For 6 crystals of space group Cmmm that contain aluminium, the lattice parameter a, formation energy and density were calculated with WC, using SIESTA 5.4.2, and the results are collected in the following table. It should be kept in mind that the mean atomic mass is determined by the formula, not by the calculations.

| crystal | a (Å) | formation energy (eV/atom) | mean atomic mass (u) | density (g/cm³) |
|---|---|---|---|---|
| La3TiAl2O9 | 5.414 | -3.4152 | 44 | 6.5 |
| TaNbAl6 | 5.420 | -0.3706 | 54 | 5.8 |
| Al3In | 5.964 | 0.1398 | 49 | 4.3 |
| Al3Sn | 5.974 | 0.1564 | 50 | 4.3 |
| Al3Ga | 5.668 | 0.0120 | 38 | 3.8 |
| MgAl3 | 5.846 | 0.0116 | 26 | 2.5 |

A higher formation energy is, for the most part, accompanied by a larger lattice parameter a. Al3Ga departs from this tendency. Its formation energy is higher than that of MgAl3 (0.0120 eV/atom against 0.0116 eV/atom), yet its lattice parameter a is smaller (5.668 Å against 5.846 Å). The lattice parameter a ranges from 5.414 Å for La3TiAl2O9 to 5.974 Å for Al3Sn.